Calculated effective hole mass and minimum direct gap for crystals of three elements

The table below lists effective hole mass and minimum direct gap for 9 crystals of three elements, calculated with r2SCAN in GPAW.

| crystal | hole mass (mₑ) | minimum direct gap (eV) |
|---|---|---|
| CsKI2 (P-3m1) | 1.2 | 4.4 |
| ZnCdO2 (P-4m2) | 0.2 | 0.3 |
| BaClF (P4/nmm) | 1.7 | 6.0 |
| ZrAl2O5 (Cmcm) | 1.2 | 5.5 |
| Mg3HgS4 (P3m1) | 0.5 | 1.8 |
| B3AsP2 (I-4m2) | 0.2 | 1.3 |
| Ga2TeSe2 (P1) | 0.4 | 1.6 |
| Sc2H2C (I-4m2) | 0.6 | 1.8 |
| CsPbCl3 (cubic perovskite) | 0.2 | 2.4 |

The data show that a larger minimum direct gap is usually found alongside a larger effective hole mass. Ga2TeSe2 and CsPbCl3 do not follow the tendency. The effective hole mass is 0.4 mₑ for Ga2TeSe2 and 0.2 mₑ for CsPbCl3, so larger for Ga2TeSe2, while the minimum direct gap of Ga2TeSe2 (1.6 eV) is smaller than that of CsPbCl3 (2.4 eV).